Results for manganese-doped crystals: change in volume per atom, substitution energy and distance to the site's neighbours

Below are the change in volume per atom, substitution energy and distance to the site's neighbours of 11 manganese-doped crystals, all calculated with PBE in the unnamed code.

| crystal | crystal structure | defect | change in volume (%) | substitution energy (eV) | mean distance to neighbours (Å) |
|---|---|---|---|---|---|
| Fe | bcc | Mn-doped, cell of 32 atoms | 0.0 | 0.20 | 2.4385 |
| Co9S8 | Fm-3m | Mn-doped, cell of 34 atoms | 0.4 | 0.17 | 2.3223 |
| ZrTi2N3 | I4/mmm | Mn-doped, cell of 30 atoms | 0.3 | 3.02 | 2.2482 |
| Cu2O | Pn-3m | Mn-doped, cell of 48 atoms | 0.6 | −0.08 | 1.9011 |
| Al3Ga2InN6 | P1 | Mn-doped, cell of 36 atoms | 0.6 | 3.39 | 1.9960 |
| TaRuSb | half-Heusler | Mn-doped, cell of 24 atoms | −1.0 | 1.01 | 2.6131 |
| NbCr2 | cubic Laves | Mn-doped, cell of 24 atoms | −0.4 | −0.15 | 2.4478 |
| GaCuSiO4 | Cc | Mn-doped, cell of 42 atoms | 0.6 | −1.09 | 2.0478 |
| TaNb2P3 | P-6m2 | Mn-doped, cell of 24 atoms | −1.5 | 1.92 | 2.4864 |
| ZrRu | CsCl type | Mn-doped, cell of 32 atoms | −1.1 | 1.42 | 2.8396 |
| Sc3InN4 | Pmm2 | Mn-doped, +2% biaxial strain in the (001) plane, cell of 32 atoms | −0.7 | 3.79 | 2.1261 |

The largest distance to the site's neighbours belongs to Mn-doped ZrRu (2.8396 Å), while Mn-doped Cu2O has the smallest (1.9011 Å). On the whole, the change in volume per atom falls as the distance to the site's neighbours rises in this table. Compare Mn-doped Fe with Mn-doped Sc3InN4. The distance to the site's neighbours of Mn-doped Fe is larger (2.4385 Å against 2.1261 Å), and still its change in volume per atom of 0.0 % is larger than that of Mn-doped Sc3InN4, which is −0.7 %. A mean distance to the site's neighbours of 2.1234 Å holds for the 3 crystals that contain nitrogen, compared with 2.3871 Å for the others. All defects here are neutral. Their energies refer to atoms exchanged with the pure elements.